# Crystals that contain zinc and their calculated densities of states near the Fermi level

This table gives the densities of states near the Fermi level of 15 crystals that contain zinc as calculated with PBEsol in GPAW 26.7.0. The geometries come from a prior relaxation with r2SCAN, a method other than the one used for the properties. The mean atomic mass is given for reference and is obtained from the formula alone.

```
crystal	structure	DOS within 0.2 eV of the Fermi level (states/eV per atom)	mean atomic mass (u)
CaZn2Sb2	P-3m1	0.04	83
ZnCdO2	P4/mmm	0.12	52
Zn6AsP3	R-3m	0.16	56
ZnPbTe2	R-3m	0.18	132
ZnPbSeS	P4/mmm	0.19	96
Zn2Ge	antifluorite	0.21	68
ZnS	rock salt	0.25	49
Zn6Sb3As	R-3m	0.28	83
ZnSnTeSe	P4/mmm	0.31	98
ZnCu2PbSe4	I-4	0.31	89
Zn3SnTe4	P4/mmm	0.31	103
Zn6Bi3As	R-3m	0.31	109
Zn3Ag3Ge2	Pmm2	0.33	83
Li3Zn2	R-3m	0.34	30
Zn5Te3Se2	C2/m	0.39	87
```

Of all crystals in the table, Zn5Te3Se2 has the highest density of states near the Fermi level, at 0.39 states/eV per atom, and CaZn2Sb2 the lowest, at 0.04 states/eV per atom. For this set of crystals, knowing the density of states near the Fermi level says little about the mean atomic mass.